For 8 crystals that contain titanium, the density of states near the Fermi level, density and mean nearest-neighbour distance given here were computed at the PBEsol level using VASP 6.6.1. Unlike the other columns, the mean atomic mass is obtained from the formula rather than from the calculations.

```
crystal,mean atomic mass (u),DOS within 0.2 eV of the Fermi level (states/eV per atom),density (g/cm³),mean nearest-neighbour distance (Å)
TiW2Si3 (Cm),83.30,0.4,9.64,2.531
LaYTi2Se6 (Fm-3m),79.74,0.5,5.72,2.639
Ti2Al5Ag (P2),42.31,0.6,4.36,2.746
Ti4FeCoIr2 (R-3m),86.34,0.7,10.42,2.607
TiAlCuIr (F-43m),82.65,0.8,9.97,2.615
SrTiI2 (P-3m1),97.32,0.8,5.87,2.975
Ti2Al6Mo (C222),39.29,0.9,4.09,2.649
Ti2NiIr (Heusler),86.66,1.0,10.33,2.625
```

A larger mean nearest-neighbour distance usually goes with a lower density in this table. SrTiI2 and Ti2Al6Mo run counter to this tendency. SrTiI2 has the larger mean nearest-neighbour distance of the two, 2.975 Å against 2.649 Å, but a higher density, 5.87 g/cm³ against 4.09 g/cm³. With mean nearest-neighbour distances of 2.639 Å and 2.625 Å, LaYTi2Se6 and Ti2NiIr are nearly alike in this respect, but their densities, 5.72 g/cm³ and 10.33 g/cm³, are clearly apart.